## Computed volume per atom and density of selected crystals of four elements

The table lists the volume per atom and density of 9 crystals of four elements, calculated with MACE-MPA-0 in MACE. The mean atomic mass requires no calculation beyond the formula.

```
crystal              mean atomic mass (u)  volume per atom (Å³)  density (g/cm³)
InAu9SnSb (P4mm)                   177.34                  19.6             15.1
SnPbTeSe (P4/nmm)                  133.12                  31.4              7.0
ScGa4BN6 (P3m1)                     34.89                  11.2              5.2
CuAuBi2S4 (Pm)                     100.84                  23.4              7.1
LaLu2YB16 (Pm)                      37.54                  10.2              6.1
Li4SiGeO6 (Cm)                      18.71                  10.7              2.9
Ga2In4Sb3As3 (Amm2)                 99.06                  25.4              6.5
GaInAsP (Pmm2)                      72.61                  25.1              4.8
CoAuSi2As2 (R3m)                    76.99                  17.0              7.5
```

Where the mean atomic mass is higher, the density is usually higher too. SnPbTeSe has a higher mean atomic mass than CoAuSi2As2 (133.12 u against 76.99 u). Its density is nevertheless lower: 7.0 g/cm³ against 7.5 g/cm³. SnPbTeSe is the less dense of the two although its atoms are heavier. The reason is the volume per atom: 31.4 Å³ for SnPbTeSe against 17.0 Å³ for CoAuSi2As2. Of all entries, InAu9SnSb shows the highest density (15.1 g/cm³) and Li4SiGeO6 the lowest density (2.9 g/cm³). Averaged over the 3 crystals that contain gold, the density is 9.9 g/cm³. Averaged over the others, it is 5.4 g/cm³.